## Surface energy and minimum direct gap calculated for films with (110) faces

The following table gives the surface energy and minimum direct gap of 8 films with (110) faces, as calculated in Quantum ESPRESSO with PBE.

```
crystal         crystal structure    film  surface energy (J/m²)  minimum direct gap (eV)
HfSiTe4(110)               Cmc2_1  11.4 Å                    0.5                     0.55
SnS(110)                     Pnma   7.6 Å                    0.3                     1.12
MgSnPb4S6(110)               P2/m   7.2 Å                    0.3                     1.53
PbSe(110)               rock salt   4.4 Å                    0.2                     1.73
TiSiO4(110)                I4_1md   6.6 Å                    0.6                     2.10
LiI(110)                rock salt  12.8 Å                    0.2                     3.77
LiBO2(110)                  I-42d   6.0 Å                    0.7                     5.65
Cs2GeF6(110)                Fm-3m   9.7 Å                    0.1                     5.82
```

Knowing the minimum direct gap of a crystal in this table says little about its surface energy. At the upper end of the minimum direct gap values is Cs2GeF6(110), with 5.82 eV. At the lower end is HfSiTe4(110), with 0.55 eV.